Crystals of two elements, calculated net spin moment per atom and density of states near the Fermi level

Below are the net spin moment per atom and density of states near the Fermi level of 9 crystals of two elements, as calculated using TM in VASP. The geometries used here are those obtained from an earlier relaxation with PBEsol.

```
crystal   structure  net moment per atom (μB)  DOS within 0.2 eV of the Fermi level (states/eV per atom)
Co3Mo      P6_3/mmc                      0.26                                                        0.7
FePb         P6/mmm                      1.15                                                        0.6
CrB2         P6/mmm                      0.46                                                        0.7
FeSn         P6/mmm                      0.96                                                        0.7
FeSi         P6/mmm                      0.61                                                        0.6
Mn3Ge    Cu3Au type                      1.32                                                        1.0
FeGe         P6/mmm                      0.71                                                        0.7
Fe3Ni          C2/m                      2.06                                                        0.9
Fe3Sn      P6_3/mmc                      1.70                                                        0.6
```

For net spin moment per atom, the extremes are Fe3Ni at 2.06 μB and Co3Mo at 0.26 μB, the former being the largest and the latter the smallest in the table. The net spin moment per atom and the density of states near the Fermi level do not appear to be related in any consistent way here. In the series FeSi 0.61 μB, FeGe 0.71 μB, FeSn 0.96 μB, FePb 1.15 μB, one element is replaced by the next one down its group, and the net spin moment per atom increases every time. Splitting the table, the 6 crystals that contain iron give a mean net spin moment per atom of 1.20 μB and the others 0.68 μB.